Minimum optical phonon frequency, volume per atom and bulk modulus across crystals of space group Cm

This brief covers 11 crystals of space group Cm. The minimum optical phonon frequency, volume per atom and bulk modulus in the table come from my PET-OMat-S calculations in UPET 0.3.1.

| crystal | min. optical phonon at Γ (cm⁻¹) | volume per atom (Å³) | bulk modulus (GPa) |
|---|---|---|---|
| YScAl4N6 | 174.55 | 12.2 | 167 |
| Si5GeC4 | 160.48 | 12.5 | 157 |
| Nb3CrC2 | 153.11 | 13.3 | 208 |
| Sc5AlInN7 | 126.95 | 11.3 | 190 |
| Cu4AgRh | 114.90 | 13.3 | 145 |
| CoCu4Ag | 112.57 | 12.7 | 133 |
| Si10GeC | 93.07 | 18.7 | 90 |
| Al4Cu4PdSn | 85.76 | 15.3 | 104 |
| Sc2FeSbO6 | 65.11 | 16.6 | 54 |
| Hf4Te3S5 | 47.69 | 26.4 | 38 |
| Ga8In2Sb5As5 | 30.06 | 28.0 | 48 |

Of all entries, Nb3CrC2 shows the highest bulk modulus, 208 GPa. At the other end is Hf4Te3S5, with 38 GPa. Crystals with a higher bulk modulus mostly have a higher minimum optical phonon frequency as well, though not in every case. Compare Nb3CrC2 with YScAl4N6: Nb3CrC2 has the higher bulk modulus (208 GPa versus 167 GPa), but a minimum optical phonon frequency (153.11 cm⁻¹) that is lower than that of YScAl4N6 (174.55 cm⁻¹).